Crystals of two elements and their calculated shear modulus, elastic constant C44 and mean nearest-neighbour distance

For 6 crystals of two elements, the shear modulus, elastic constant C44 and mean nearest-neighbour distance given here were obtained from CHGNet 0.3.0 calculations carried out with the chgnet package. Unlike the other columns, the mean atomic mass is derived from the formula rather than calculated.

<table>
<tr><th>crystal</th><th>structure</th><th>mean atomic mass (u)</th><th>shear modulus (GPa)</th><th>C44 (GPa)</th><th>mean nearest-neighbour distance (Å)</th></tr>
<tr><td>Ga2O3</td><td>R-3c</td><td>37.5</td><td>54.03</td><td>40.9</td><td>1.95</td></tr>
<tr><td>TiC</td><td>rock salt</td><td>29.9</td><td>102.77</td><td>89.5</td><td>2.17</td></tr>
<tr><td>MnNi</td><td>CsCl type</td><td>56.8</td><td>26.74</td><td>45.1</td><td>2.53</td></tr>
<tr><td>MnAu</td><td>CsCl type</td><td>126.0</td><td>15.16</td><td>29.2</td><td>2.79</td></tr>
<tr><td>HgS</td><td>rock salt</td><td>116.3</td><td>5.44</td><td>6.8</td><td>2.79</td></tr>
<tr><td>SnSe</td><td>rock salt</td><td>98.8</td><td>2.74</td><td>1.8</td><td>3.03</td></tr>
</table>

There is a general tendency for the shear modulus to be higher in crystals whose elastic constant C44 is higher. This is not without exceptions. MnNi, whose elastic constant C44 of 45.1 GPa is higher than that of Ga2O3 (40.9 GPa), has a shear modulus of 26.74 GPa, which is lower than the 54.03 GPa of Ga2O3. The shear modulus is highest for TiC, at 102.77 GPa, and lowest for SnSe, at 2.74 GPa.